### Effective hole mass, effective electron mass and band gap of crystals of space group Pm

Using SIESTA with RPBE, the effective hole mass, effective electron mass and band gap were calculated for 8 crystals of space group Pm. The table below shows what came out. Before these calculations, the crystal structures had been relaxed with PBEsol. Unlike the other columns, the mean atomic mass needs no calculation of this kind. We can work it out from the formula alone.

```
crystal	hole mass (mₑ)	electron mass (mₑ)	band gap (eV)	mean atomic mass (u)
AlInAsP	0.210	0.14	1.381	61.92
In2AsP	0.080	0.03	0.368	83.88
Al2AsP	0.296	0.32	1.392	39.96
Al6Sb3As2P	0.233	0.20	0.704	59.00
Al4Ga4Sb3As5	0.150	0.09	0.405	70.42
ScAl2GaO6	3.123	0.42	3.528	26.46
Al2GaBiO6	2.610	2.67	2.372	42.87
Sc3BN4	1.033	0.89	0.734	25.21
```

The effective hole mass spans a range from 0.080 mₑ for In2AsP up to 3.123 mₑ for ScAl2GaO6. These are the smallest and largest values in the table. In this table, a larger effective electron mass mostly comes with a larger effective hole mass. We should read this as a tendency, since not every pair of crystals follows it.

We can see an exception when we compare Al2GaBiO6 with ScAl2GaO6. Al2GaBiO6 has the larger effective electron mass (2.67 mₑ against 0.42 mₑ), and yet its effective hole mass of 2.610 mₑ is smaller than the 3.123 mₑ of ScAl2GaO6. Taking the mean effective hole mass over the 5 crystals that contain arsenic gives 0.194 mₑ. For the remaining crystals, the mean is 2.255 mₑ.